Calculations with LAK in VASP gave density, mean nearest-neighbour distance and density of states near the Fermi level for 14 crystals that contain tin, as tabulated below.

| crystal | structure | density (g/cm³) | mean nearest-neighbour distance (Å) | DOS within 0.2 eV of the Fermi level (states/eV per atom) |
|---|---|---|---|---|
| Re3Sn | Pm-3n | 17.14 | 2.616 | 1.01 |
| InNiAu2Sn | P3m1 | 10.64 | 2.749 | 0.41 |
| Ni3Cu3Sn2 | R-3m | 9.00 | 2.602 | 0.41 |
| TiNi2Sn | Heusler | 8.07 | 2.667 | 0.62 |
| Li2AuSn | F-43m | 7.71 | 2.846 | 0.25 |
| CuSn | R-3m | 7.71 | 2.811 | 0.33 |
| TiSn | NiAs type | 5.95 | 2.854 | 0.49 |
| Sr2FeSnO6 | Fm-3m | 5.85 | 2.127 | 0.14 |
| Ge3Sn2C3 | P3m1 | 5.75 | 2.033 | 0.07 |
| Si2GeSnC2 | Imm2 | 4.85 | 2.034 | 0.26 |
| SiSn3 | P3m1 | 4.84 | 2.718 | 0.04 |
| SiSn | R-3m | 4.31 | 2.591 | 0.14 |
| Si5Sn3 | P3m1 | 3.97 | 2.507 | 0.15 |
| Si2Sn | P-3m1 | 3.86 | 2.485 | 0.20 |

Values of density of states near the Fermi level range from 0.04 states/eV per atom for SiSn3 to 1.01 states/eV per atom for Re3Sn. In most pairs of crystals, the one with the higher density also has the higher density of states near the Fermi level. The tendency does not hold for Ge3Sn2C3 and Si2Sn. With density values of 5.75 g/cm³ and 3.86 g/cm³, the density of states near the Fermi level of Ge3Sn2C3 is lower: 0.07 states/eV per atom against 0.20 states/eV per atom. Mean density of states near the Fermi level is 0.16 states/eV per atom for the 5 crystals that contain silicon and 0.41 states/eV per atom for the rest.